# Crystals that contain titanium, Young's modulus and volume per atom

Here are 14 crystals that contain titanium. Their Young's modulus and volume per atom were calculated with SevenNet-0+D3(BJ) in SevenNet.

| crystal | structure | Young's modulus (GPa) | volume per atom (Å³) |
|---|---|---|---|
| ZrHf2TiCl16 | P1 | 16.99 | 26.064 |
| Hf3TiSe8 | P1 | 68.34 | 21.601 |
| Hf3TiS8 | P2/m | 64.95 | 20.603 |
| TiSiO4 | R-3m | 78.73 | 20.443 |
| Zr2TiVS8 | P-3m1 | 57.60 | 19.391 |
| Ba2TiPbO6 | P4/mmm | 198.64 | 14.426 |
| BaSrZrTiO6 | F-43m | 223.74 | 13.585 |
| CaHfTiPbO6 | Pm | 126.16 | 13.242 |
| Sc2TiSiO7 | Cm | 141.38 | 12.347 |
| Sc4Zr2TiO12 | R-3 | 215.69 | 11.628 |
| NaCeTi2O6 | Fm-3m | 240.19 | 11.560 |
| LiTi2BiO6 | P4/mmm | 187.22 | 11.542 |
| TiO2 | I4_1/amd | 135.32 | 11.515 |
| NaScTi2O6 | Fm-3m | 246.93 | 11.122 |

ZrHf2TiCl16 tops the table in volume per atom with 26.064 Å³, while NaScTi2O6 sits at the bottom with 11.122 Å³. The volume per atom and the Young's modulus tend to move in opposite directions: larger volume per atom, lower Young's modulus. An exception: BaSrZrTiO6 has a larger volume per atom than TiO2 (13.585 Å³, 11.515 Å³), and still its Young's modulus is higher (223.74 GPa, 135.32 GPa).